The table below gives the maximum atomic spin moment and band gap of 8 crystals that contain oxygen. All values come from PW91+U calculations carried out in VASP. We take the crystal structures from relaxations carried out beforehand with PBEsol.

| crystal | structure | max. spin moment of an atom (μB) | band gap (eV) |
|---|---|---|---|
| KEuHfWO6 | F-43m | 6.74 | 0.00 |
| Sr2MnTeO6 | I4/m | 4.55 | 0.77 |
| InFe3O6 | R3 | 4.30 | 2.39 |
| LaFeO3 | P3m1 | 4.25 | 1.45 |
| Sr2FeTeO6 | I4/m | 4.09 | 0.00 |
| Sr2MnGaO5F | Pmmm | 3.00 | 0.00 |
| La2ZrCoO6 | P4/mmm | 2.79 | 0.00 |
| Ca3VO4 | Pm-3m | 2.66 | 3.14 |

For the 3 crystals that contain strontium, the band gap averages 0.26 eV. The remaining crystals average 1.40 eV. Across the table, the band gap and the maximum atomic spin moment vary without a recognizable pattern. Not every crystal in this set is known to be makeable, since calculations of this kind do not decide the question. Some exist only on paper.